A computational survey of band gaps in crystals that contain hafnium

I calculated the band gaps of 21 crystals that contain hafnium with HSE06@PBE in GPAW 26.7.0 and list the results in the table below. For the crystal structures, I relied on a prior relaxation performed with PBE. The column of mean atomic masses reflects only the composition given by each formula, not the calculations.

```
crystal     structure  mean atomic mass (u)  band gap (eV)
Hf3SnO8          Amm2                  65.2            4.4
ZrHfO4           Pban                  55.6            6.2
Hf2Ge3SnN8         Pm                  57.5            2.2
HfCd2GeO6          R3                  57.2            3.4
ZrHfS4         P2_1/m                  66.3            2.0
ZrHfSn2O8        P222                  52.9            4.4
Mg2HfSnO6        I4/m                  44.2            3.7
Ca2HfSnO6        I4/m                  47.3            5.6
Hf5SiN8           I-4                  73.8            2.7
BaSrHf2O6        Imm2                  67.8            5.6
KLaHf2O6         C2/m                  63.1            5.3
HfSi2GeO8        P2/m                  36.3            3.8
Zr3HfO8         P-4m2                  48.3            6.1
Y4ZrHfO10        Amm2                  49.1            5.9
HfSiO4       I4_1/amd                  45.1            7.3
Zr2HfO6         P-3m1                  50.8            5.4
HfTeO4           Cmmm                  61.7            2.3
HfO2         P4_2/nmc                  70.2            6.4
HfSiGeN4           Cm                  47.9            2.6
Hf2GeN4        P2_1/m                  69.4            2.6
ZrHfGe2O8        C2/m                  45.2            3.1
```

The band gap ranges from 2.0 eV for ZrHfS4 to 7.3 eV for HfSiO4. No consistent trend links the mean atomic mass to the band gap among these crystals. A nearly identical mean atomic mass (65.2 u for Hf3SnO8, 66.3 u for ZrHfS4) does not imply a similar band gap: the values are 4.4 eV and 2.0 eV.